Using GFN1-xTB in tblite 0.8.0, we calculated the maximum shift of a host atom and gap between filled and empty levels of 12 point defects in crystals that contain sulfur, which the table below summarizes.

```
crystal     crystal structure                                                                 defect  max. shift of a host atom (Å)  gap between filled and empty levels (eV)
W5Se4S6                    Cm                       Se-on-S antisite (site 4 of 6), cell of 30 atoms                            0.0                                     1.487
WSeS                    P-3m1  S vacancy, +1.5% biaxial strain in the (0001) plane, cell of 23 atoms                            0.1                                     0.159
WMoS4                       –                               S-on-W antisite, sheet, cell of 36 atoms                            0.1                                     0.514
W2Mo2SeS7                  Cm                       Se-on-W antisite (next to 6 S), cell of 24 atoms                            0.1                                     0.200
W4Se3S5                  P3m1                             Se vacancy (site 3 of 3), cell of 35 atoms                            0.2                                     0.795
W2Mo2Se5S3               P3m1              Se-on-W antisite (next to 3 S and 3 Se), cell of 36 atoms                            0.2                                     0.000
W2Mo2Se7S                  Cm                             Mo vacancy (site 1 of 2), cell of 23 atoms                            0.7                                     0.429
TiS2                    Fd-3m                                           Ti vacancy, cell of 23 atoms                            0.8                                     0.250
WS2                  P6_3/mmc                                       W interstitial, cell of 25 atoms                            1.1                                     0.000
Mo4Se7S                    Pm                                      Mo interstitial, cell of 25 atoms                            1.4                                     0.000
Mo4TeSeS6                P3m1                                      Se interstitial, cell of 37 atoms                            1.4                                     0.289
W2SeS3                   P3m1                                       O interstitial, cell of 37 atoms                            1.5                                     0.656
```

In this table, the gap between filled and empty levels and the maximum shift of a host atom vary largely independently of each other. The largest maximum shift of a host atom in the set belongs to the O interstitial in W2SeS3, at 1.5 Å, while the Se-on-S antisite in W5Se4S6 has the smallest maximum shift of a host atom, at 0.0 Å.